Here we collect the formation energy, minimum optical phonon frequency and lattice parameter a of 6 crystals of space group P4_2/mnm that contain fluorine. Every value was calculated with PBEsol, using VASP.

```
crystal  formation energy (eV/atom)  min. optical phonon at Γ (cm⁻¹)  a (Å)
ZnF2                        -2.3001                            56.03   4.72
PdF2                        -1.0413                           -26.48   4.81
MgF2                        -3.5698                            83.33   4.63
NiF2                        -1.6364                            65.93   4.62
Li2PtF6                     -2.1469                            47.71   4.64
Li2TiF6                     -3.2718                            70.21   4.64
```

Of all the crystals in the table, PdF2 has the largest lattice parameter a at 4.81 Å, while NiF2 has the smallest lattice parameter a at 4.62 Å. On the whole, crystals with a larger lattice parameter a have a lower minimum optical phonon frequency, though not every pair follows this. ZnF2 goes against this: its lattice parameter a is larger than that of Li2PtF6 (4.72 Å against 4.64 Å), yet its minimum optical phonon frequency is higher (56.03 cm⁻¹ against 47.71 cm⁻¹). The phonon table uses negative numbers for imaginary frequencies. Any such value shows that this form of the structure is not stable.